# Computed density of states near the Fermi level and distance to the site's neighbours for chlorine-doped crystals that contain sulfur

For 9 chlorine-doped crystals that contain sulfur, the table gives the density of states near the Fermi level and distance to the site's neighbours. These are calculated values, obtained with PBE+D3(BJ) in GPAW 26.7.0.

| crystal | crystal structure | defect | DOS within 0.4 eV of the Fermi level (states/eV per atom) | mean distance to neighbours (Å) |
|---|---|---|---|---|
| NbMoSe3S | P3m1 | Cl-doped, cell of 36 atoms | 0.34 | 2.528 |
| Ta3NbS8 | Pmm2 | Cl-doped, cell of 24 atoms | 0.55 | 2.556 |
| NbMoSeS3 | P3m1 | Cl-doped, cell of 24 atoms | 0.28 | 2.525 |
| TaWSe2S2 | P3m1 | Cl-doped, cell of 24 atoms | 0.26 | 2.554 |
| NbSeS | P-3m1 | Cl-doped, cell of 24 atoms | 0.62 | 2.565 |
| VWS4 | P-6m2 | Cl-doped, cell of 24 atoms | 0.32 | 2.427 |
| TaS2 | CdI2 type | Cl-doped, cell of 27 atoms | 0.34 | 2.621 |
| NbWSe2S2 | P-6m2 | Cl-doped, cell of 24 atoms | 0.47 | 2.505 |
| TaWSe3S | P3m1 | Cl-doped, cell of 24 atoms | 0.27 | 2.565 |

- The distance to the site's neighbours is largest for Cl-doped TaS2, with 2.621 Å, and smallest for Cl-doped VWS4, with 2.427 Å.
- The density of states near the Fermi level and the distance to the site's neighbours do not show any clear connection across these crystals.
- If we split the table, the 4 crystals that contain tantalum come to a mean distance to the site's neighbours of 2.574 Å, compared with 2.510 Å for the remaining ones.